**Calculated degree of spin polarisation near the Fermi level, net spin moment per atom and density of states near the Fermi level of crystals that contain manganese**

The values below are calculated, not measured. They give the degree of spin polarisation near the Fermi level, net spin moment per atom and density of states near the Fermi level of 17 crystals that contain manganese, from LAK runs in VASP 6.6.1. Before these calculations, all structures had been relaxed with PBEsol. The mean atomic mass needs no calculation. The formula fixes it.

| crystal | structure | degree of spin polarisation (%) | net moment per atom (μB) | mean atomic mass (u) | DOS within 0.2 eV of the Fermi level (states/eV per atom) |
|---|---|---|---|---|---|
| MnW2Si | Heusler | 21.0 | 0.2 | 112.7 | 0.493 |
| LuMnCoSi2 | I-4m2 | 55.3 | 0.7 | 69.0 | 0.430 |
| MnSn2 | I4/mcm | 21.2 | 0.9 | 97.5 | 0.461 |
| MnCoPdPt5 | Pmm2 | 7.6 | 1.0 | 149.5 | 0.586 |
| NbMnGe | P-62m | 14.5 | 1.0 | 73.5 | 0.489 |
| MnGaRh2 | Heusler | 54.3 | 1.1 | 82.6 | 0.498 |
| MnCo2Si | Heusler | 91.6 | 1.3 | 50.2 | 0.263 |
| MnFeTe2 | P-3m1 | 79.3 | 1.3 | 91.5 | 0.257 |
| CaMnFeBi2 | I-4m2 | 52.7 | 1.3 | 113.8 | 0.691 |
| MnMo | R-3m | 23.2 | 1.3 | 75.4 | 1.118 |
| CaMnSn | P4/nmm | 39.5 | 1.4 | 71.2 | 0.562 |
| NdMn2Si2 | I4/mmm | 34.7 | 1.5 | 62.1 | 0.605 |
| MnFeAs | P-62m | 24.6 | 1.6 | 61.9 | 0.410 |
| MnFeGe | P6_3/mmc | 67.5 | 1.8 | 61.1 | 0.958 |
| SmMn2Si2 | I4/mmm | 6.7 | 2.0 | 63.3 | 0.827 |
| Mn2Co5Ni | P4/mmm | 62.0 | 2.0 | 57.9 | 0.773 |
| MnO | rock salt | 33.5 | 2.5 | 35.5 | 0.081 |

In most cases, a crystal with a higher mean atomic mass has a smaller net spin moment per atom. This is a tendency, not a law. Among the departures from this tendency is CaMnFeBi2. Its mean atomic mass of 113.8 u exceeds the 69.0 u of LuMnCoSi2, whereas its net spin moment per atom (1.3 μB) is larger than the 0.7 μB found for LuMnCoSi2.